**Results for crystals that contain nitrogen: elastic constant C11 and elastic constant C12**

Below are the elastic constant C11 and elastic constant C12 of 8 crystals that contain nitrogen. They were calculated, not measured. The method was PBE, and the program was VASP.

```
crystal	C11 (GPa)	C12 (GPa)
Lu2PN (P4/mmm)	224.9	64
Sc2PN (P4/mmm)	240.8	73
Y2ScAlN4 (R3m)	318.9	126
TiAlN2 (P-4m2)	329.2	94
ZnGeN2 (R-3m)	400.4	115
Sc3TiN4 (Pm-3m)	438.8	106
HfTi2CN2 (I4/mmm)	471.2	157
Nb2MoCN2 (P-6m2)	546.2	205
```

The elastic constant C12 ranges from 64 GPa for Lu2PN to 205 GPa for Nb2MoCN2. The table shows a tendency. A higher elastic constant C12 usually comes with a higher elastic constant C11. Y2ScAlN4 does not fit this pattern when set beside Sc3TiN4. Its elastic constant C12 is higher, 126 GPa against 106 GPa. Its elastic constant C11 is lower, 318.9 GPa against 438.8 GPa.